### Crystals that contain lithium: maximum zone-centre phonon frequency without LO shift and mean nearest-neighbour distance

The table lists the maximum zone-centre phonon frequency without LO shift and mean nearest-neighbour distance of 10 crystals that contain lithium. All values were calculated with r2SCAN in GPAW.

| crystal | max. phonon at Γ, no LO shift (cm⁻¹) | mean nearest-neighbour distance (Å) |
|---|---|---|
| LiAl2Pt (Heusler) | 435 | 2.6242 |
| LiPSe2 (Cm) | 413 | 2.3551 |
| LiPd (CsCl type) | 384 | 2.5722 |
| LiMg (CsCl type) | 334 | 2.9772 |
| LiGaHg2Te4 (I-4) | 333 | 2.6999 |
| LiGa3 (Cu3Au type) | 319 | 2.8381 |
| LiIn (Fd-3m) | 281 | 2.9504 |
| Li2InPb (Heusler) | 272 | 2.9970 |
| LiPb (CsCl type) | 250 | 3.0713 |
| LiHg3 (Cu3Au type) | 171 | 3.1469 |

LiHg3 has the largest mean nearest-neighbour distance, with 3.1469 Å. LiPSe2 has the smallest, with 2.3551 Å. Crystals with a larger mean nearest-neighbour distance mostly have a lower maximum zone-centre phonon frequency without LO shift. Compare LiMg with LiGa3. LiMg has a mean nearest-neighbour distance of 2.9772 Å, LiGa3 one of 2.8381 Å. Still, LiMg has a higher maximum zone-centre phonon frequency without LO shift, with 334 cm⁻¹ against 319 cm⁻¹.